Table of band gaps for crystals that contain zinc

The table lists band gaps for 15 crystals that contain zinc, calculated with PBE0 in VASP 6.6.1. Geometry relaxation was done separately, with PBEsol. Unlike the other columns, mean atomic mass follows directly from the formula.

| crystal | structure | mean atomic mass (u) | band gap (eV) |
|---|---|---|---|
| MgZnAl4O8 | F-43m | 23 | 7.1 |
| Zn3Be2SeS4 | R3m | 42 | 4.7 |
| Zn2As2O7 | C2/m | 36 | 4.6 |
| LiZnPS4 | I-4 | 33 | 4.6 |
| ZnGa4CdO8 | F-43m | 42 | 4.4 |
| MgZn2CdS4 | Cm | 49 | 3.9 |
| MgZn2O3 | P3m1 | 34 | 3.7 |
| Zn6TeS5 | P31m | 57 | 3.6 |
| CdZnS2 | P-4m2 | 60 | 3.3 |
| MgZn2CdSe4 | Cm | 73 | 3.0 |
| ZnCd2SeS2 | P3m1 | 72 | 2.9 |
| Zn2TeSe | P-4m2 | 84 | 2.6 |
| MgZn2TeSe2 | P3m1 | 73 | 2.5 |
| ZnHgS2 | P3m1 | 83 | 2.2 |
| Zn2Cd2Hg2Se3S3 | Pm | 91 | 1.9 |

MgZnAl4O8 has the largest band gap in the table, 7.1 eV, and Zn2Cd2Hg2Se3S3 the smallest, 1.9 eV. The band gap and the mean atomic mass tend to move in opposite directions across the table.

The trend breaks for Zn3Be2SeS4 and MgZn2O3. Although the band gap of Zn3Be2SeS4 is larger, at 4.7 eV against 3.7 eV, its mean atomic mass of 42 u is higher than the 34 u of MgZn2O3. The 4 crystals that contain oxygen have a mean band gap of 5.0 eV, the others one of 3.2 eV.